Here are volume per atom and density for 8 crystals of three elements. The calculations used PBEsol and were carried out in VASP. The mean atomic mass is not a result of the calculations. It follows from the formula.

| crystal | structure | volume per atom (Å³) | mean atomic mass (u) | density (g/cm³) |
|---|---|---|---|---|
| Ta3V7C6 | P-62m | 10.21 | 60.7 | 9.9 |
| IrWO4 | I4_1md | 11.05 | 73.3 | 11.0 |
| SmAuO3 | cubic perovskite | 13.34 | 79.1 | 9.8 |
| Ta6C2N | P312 | 13.43 | 124.9 | 15.4 |
| Lu3YO6 | R3 | 14.42 | 71.0 | 8.2 |
| Na2AlIn | I-4m2 | 22.36 | 46.9 | 3.5 |
| InCuTe2 | R-3m | 23.98 | 108.4 | 7.5 |
| Mg5Cd3Te8 | P222 | 33.69 | 92.5 | 4.6 |

Crystals with a higher density mostly have a smaller volume per atom. Ta6C2N and Ta3V7C6 run against this tendency. The density of Ta6C2N is higher, at 15.4 g/cm³ against 9.9 g/cm³. Yet its volume per atom is larger, at 13.43 Å³ against 10.21 Å³. Of the two, Ta6C2N has the larger volume per atom. It is still the denser crystal. Its atoms are heavier on average, at 124.9 u against 60.7 u for Ta3V7C6. Density is mean atomic mass divided by volume per atom, so this explains the difference. The 3 crystals that contain oxygen have a mean volume per atom of 12.94 Å³. The others have a mean of 20.73 Å³.